For 11 crystals of two elements I have computed the mean nearest-neighbour distance and density with PET-OMat-S+D3(BJ), using UPET. The results are collected in the table below.

| crystal | structure | mean nearest-neighbour distance (Å) | density (g/cm³) |
|---|---|---|---|
| CaSe | CsCl type | 3.114 | 4.250 |
| SrCl2 | fluorite | 3.015 | 3.120 |
| Y2Se3 | R-3m | 2.791 | 4.989 |
| SnI4 | P-43m | 2.704 | 4.620 |
| VBr2 | CdI2 type | 2.621 | 4.715 |
| NbAs | I4_1md | 2.605 | 8.079 |
| TeSe | P2 | 2.597 | 5.993 |
| CrSi2 | P6_222 | 2.442 | 5.227 |
| FeS2 | Pnnm | 2.210 | 5.042 |
| BeS | zinc blende | 2.086 | 2.441 |
| Al2O3 | R-3 | 1.852 | 3.752 |

For these crystals, density and mean nearest-neighbour distance seem to vary independently of one another. I find Y2Se3 and FeS2 almost equal in density (4.989 g/cm³ and 5.042 g/cm³), yet far apart in mean nearest-neighbour distance (2.791 Å and 2.210 Å).